The table lists the densities of states near the Fermi level of 9 crystals of three elements, calculated with WC in Elk 10.4.9. Structural relaxation was carried out earlier with a separate method, PBEsol. The calculations do not provide the mean atomic mass. It is obtained from the formula of each crystal.

```json
[
  {"crystal": "ZrTiC2", "structure": "P4/mmm", "DOS within 0.2 eV of the Fermi level (states/eV per atom)": 0.157, "mean atomic mass (u)": 41},
  {"crystal": "TaNbC2", "structure": "R-3m", "DOS within 0.2 eV of the Fermi level (states/eV per atom)": 0.337, "mean atomic mass (u)": 74},
  {"crystal": "BSbN2", "structure": "P3m1", "DOS within 0.2 eV of the Fermi level (states/eV per atom)": 0.232, "mean atomic mass (u)": 40},
  {"crystal": "Hg3NF3", "structure": "Pm-3m", "DOS within 0.2 eV of the Fermi level (states/eV per atom)": 0.112, "mean atomic mass (u)": 96},
  {"crystal": "Hf3MoC4", "structure": "Pm-3m", "DOS within 0.2 eV of the Fermi level (states/eV per atom)": 0.347, "mean atomic mass (u)": 85},
  {"crystal": "LaIr2Si2", "structure": "I4/mmm", "DOS within 0.2 eV of the Fermi level (states/eV per atom)": 0.394, "mean atomic mass (u)": 116},
  {"crystal": "In2SbAs", "structure": "Pmm2", "DOS within 0.2 eV of the Fermi level (states/eV per atom)": 0.397, "mean atomic mass (u)": 107},
  {"crystal": "La3InN", "structure": "Pm-3m", "DOS within 0.2 eV of the Fermi level (states/eV per atom)": 0.520, "mean atomic mass (u)": 109},
  {"crystal": "ZrHfN2", "structure": "P-6m2", "DOS within 0.2 eV of the Fermi level (states/eV per atom)": 0.259, "mean atomic mass (u)": 74}
]
```

Crystals with a higher mean atomic mass tend to have a higher density of states near the Fermi level as well. A departure from this pattern appears for Hg3NF3 and TaNbC2. The mean atomic mass is higher for Hg3NF3 (96 u) than for TaNbC2 (74 u), yet the density of states near the Fermi level is lower for Hg3NF3 (0.112 states/eV per atom) than for TaNbC2 (0.337 states/eV per atom). Of all crystals listed, La3InN has the highest density of states near the Fermi level (0.520 states/eV per atom), while Hg3NF3 has the lowest density of states near the Fermi level (0.112 states/eV per atom).